## Survey of minimum optical phonon frequency, maximum zone-centre phonon frequency without LO shift and band gap across crystals that contain nitrogen

The following 6 crystals that contain nitrogen were calculated with optPBE-vdW. The program was VASP. The table shows their minimum optical phonon frequency, maximum zone-centre phonon frequency without LO shift and band gap.

```
crystal            min. optical phonon at Γ (cm⁻¹)  max. phonon at Γ, no LO shift (cm⁻¹)  band gap (eV)
BN (wurtzite)                                  474                               1112.98           5.43
ZnAlSeN (R3m)                                   97                                504.90           0.00
HfNbN2 (P6_3/mmc)                               81                                517.61           0.00
ZrHfN2 (P6_3/mmc)                               79                                569.82           0.00
Au2C2SN2O (Pm)                                  44                               2200.16           1.78
Mg2TaN3 (C2/m)                                  29                                698.94           1.19
```

A trend is visible. Crystals with a higher maximum zone-centre phonon frequency without LO shift mostly show a larger band gap. Compare Au2C2SN2O and BN. The maximum zone-centre phonon frequency without LO shift of Au2C2SN2O is higher, at 2200.16 cm⁻¹ against 1112.98 cm⁻¹. Yet its band gap is smaller: 1.78 eV against 5.43 eV.